**Bulk modulus, shear modulus, Poisson's ratio and volume per atom of crystals of space group Im-3m**

Listed here are 6 crystals of space group Im-3m with their bulk modulus, shear modulus, Poisson's ratio and volume per atom, calculated at the LDA level using GPAW.

\begin{tabular}{lrrrr}
\hline
crystal & bulk modulus (GPa) & shear modulus (GPa) & Poisson's ratio & volume per atom (Å³) \\
\hline
Se3S & 90.4 & 13.2 & 0.431 & 19.9 \\
Nb7Au & 204.1 & 75.2 & 0.336 & 16.9 \\
Mg4AuRh3 & 131.8 & 60.9 & 0.300 & 14.7 \\
Al4CoOs3 & 247.8 & 121.7 & 0.289 & 12.7 \\
Al3Ru4Si & 249.2 & 128.0 & 0.281 & 12.6 \\
Al4Co3Os & 221.2 & 137.6 & 0.242 & 11.7 \\
\hline
\end{tabular}

Se3S has the largest volume per atom in the table, at 19.9 Å³, while Al4Co3Os has the smallest, at 11.7 Å³. Without exception, the sequence of the crystals by volume per atom is also their sequence by Poisson's ratio.